The table lists the band gap, density of states near the Fermi level and volume per atom of 13 crystals of space group R-3m that contain nitrogen, calculated with PBE in CP2K 2026.2.

| crystal | band gap (eV) | DOS within 0.2 eV of the Fermi level (states/eV per atom) | volume per atom (Å³) |
|---|---|---|---|
| Sr2N | 0.0 | 0.326 | 30.49 |
| Zr3TiN4 | 0.0 | 0.339 | 11.49 |
| HfNb4C2N3 | 0.0 | 0.408 | 11.29 |
| Zr4C3N | 0.0 | 0.162 | 12.80 |
| TiSnN2 | 0.0 | 0.178 | 12.75 |
| W2N | 0.0 | 0.574 | 12.14 |
| Zr2Hf2C3N | 0.0 | 0.171 | 12.62 |
| V2CN | 0.0 | 0.562 | 8.89 |
| TaNb4N5 | 0.0 | 0.479 | 10.77 |
| TiNb4C2N3 | 0.0 | 0.401 | 10.87 |
| Nb3V2N5 | 0.0 | 0.644 | 10.00 |
| ZrNb4C2N3 | 0.0 | 0.424 | 11.42 |
| Ca2N | 0.0 | 0.297 | 24.49 |

The data show a general trend of density of states near the Fermi level falling with increasing volume per atom. Compared with TiNb4C2N3, W2N has a larger volume per atom (12.14 Å³ against 10.87 Å³), while its density of states near the Fermi level is higher (0.574 states/eV per atom against 0.401 states/eV per atom). Another exception concerns Sr2N and Zr2Hf2C3N. Although Sr2N has the larger volume per atom of the two (30.49 Å³ against 12.62 Å³), the density of states near the Fermi level of Sr2N is higher (0.326 states/eV per atom against 0.171 states/eV per atom). The volume per atom neither rises nor falls consistently in the series TiNb4C2N3 10.87 Å³, ZrNb4C2N3 11.42 Å³, HfNb4C2N3 11.29 Å³. As is usual for PBE, the calculated band gaps are expected to fall below measured ones.